# The formation energy and mean nearest-neighbour distance of crystals that contain potassium

We look at the formation energy and mean nearest-neighbour distance of 8 crystals that contain potassium. The numbers are calculated, not measured. The method is PBEsol, and the program is ABINIT. The mean atomic mass is not a calculated result. It follows directly from the formula.

| crystal | structure | formation energy (eV/atom) | mean atomic mass (u) | mean nearest-neighbour distance (Å) |
|---|---|---|---|---|
| K2LiBiI6 | Fm-3m | -1.15 | 105.6 | 3.1566 |
| KSnP | P6_3mc | -0.37 | 62.9 | 2.8112 |
| KInS2 | R-3m | -0.94 | 54.5 | 2.7733 |
| RbKTiCl6 | F-43m | -1.89 | 42.8 | 2.5881 |
| KNbS3 | Amm2 | -1.02 | 45.6 | 2.4769 |
| K2CrF6 | Fm-3m | -2.73 | 27.1 | 2.0671 |
| KGaGeO4 | P6_3 | -1.87 | 35.1 | 1.9267 |
| KClO3 | P2_1/m | -0.84 | 24.5 | 1.7550 |

The mean atomic mass and the mean nearest-neighbour distance tend to go together. A higher mean atomic mass mostly comes with a larger mean nearest-neighbour distance. Compare KNbS3 with RbKTiCl6. The mean atomic mass of KNbS3 is higher, 45.6 u against 42.8 u. But the mean nearest-neighbour distance of KNbS3 is smaller, 2.4769 Å against 2.5881 Å. The largest mean nearest-neighbour distance in the table is that of K2LiBiI6. The smallest is that of KClO3.